### Crystals that contain ruthenium: calculated mean nearest-neighbour distance, density and Fermi velocity

For 10 crystals that contain ruthenium, the mean nearest-neighbour distance, density and Fermi velocity were calculated in VASP 6.6.1 at the PBEsol level and are listed below.

```json
[
  {"crystal": "RuN", "structure": "zinc blende", "mean nearest-neighbour distance (Å)": 1.949, "density (g/cm³)": 8.387, "mean Fermi velocity (×10⁵ m/s)": 4.51},
  {"crystal": "CoRu3", "structure": "Immm", "mean nearest-neighbour distance (Å)": 2.430, "density (g/cm³)": 11.719, "mean Fermi velocity (×10⁵ m/s)": 2.79},
  {"crystal": "AlGaNiRu", "structure": "P4mm", "mean nearest-neighbour distance (Å)": 2.530, "density (g/cm³)": 8.454, "mean Fermi velocity (×10⁵ m/s)": 5.30},
  {"crystal": "AlNiRhRu", "structure": "F-43m", "mean nearest-neighbour distance (Å)": 2.540, "density (g/cm³)": 9.534, "mean Fermi velocity (×10⁵ m/s)": 2.18},
  {"crystal": "Al3Ru", "structure": "R-3m", "mean nearest-neighbour distance (Å)": 2.607, "density (g/cm³)": 5.013, "mean Fermi velocity (×10⁵ m/s)": 7.39},
  {"crystal": "RhRu3", "structure": "Pmm2", "mean nearest-neighbour distance (Å)": 2.634, "density (g/cm³)": 12.624, "mean Fermi velocity (×10⁵ m/s)": 5.17},
  {"crystal": "TaCoAgRu", "structure": "Pmmm", "mean nearest-neighbour distance (Å)": 2.639, "density (g/cm³)": 13.233, "mean Fermi velocity (×10⁵ m/s)": 2.71},
  {"crystal": "PtRu", "structure": "CsCl type", "mean nearest-neighbour distance (Å)": 2.661, "density (g/cm³)": 16.946, "mean Fermi velocity (×10⁵ m/s)": 3.99},
  {"crystal": "TiIrRu2", "structure": "P4/mmm", "mean nearest-neighbour distance (Å)": 2.688, "density (g/cm³)": 13.012, "mean Fermi velocity (×10⁵ m/s)": 3.44},
  {"crystal": "AgRu3", "structure": "Cu3Au type", "mean nearest-neighbour distance (Å)": 2.712, "density (g/cm³)": 12.098, "mean Fermi velocity (×10⁵ m/s)": 3.45}
]
```

At the top of the mean nearest-neighbour distance range sits AgRu3 with 2.712 Å. At the bottom is RuN with 1.949 Å. As a general tendency, a larger mean nearest-neighbour distance goes with a higher density in this table. Against the tendency, Al3Ru shows a larger mean nearest-neighbour distance than CoRu3 (2.607 Å vs. 2.430 Å), while its density is lower (5.013 g/cm³ vs. 11.719 g/cm³). With a mean nearest-neighbour distance of 2.607 Å for Al3Ru and 2.634 Å for RhRu3, the two are close in mean nearest-neighbour distance. Their densities, 5.013 g/cm³ and 12.624 g/cm³, are not.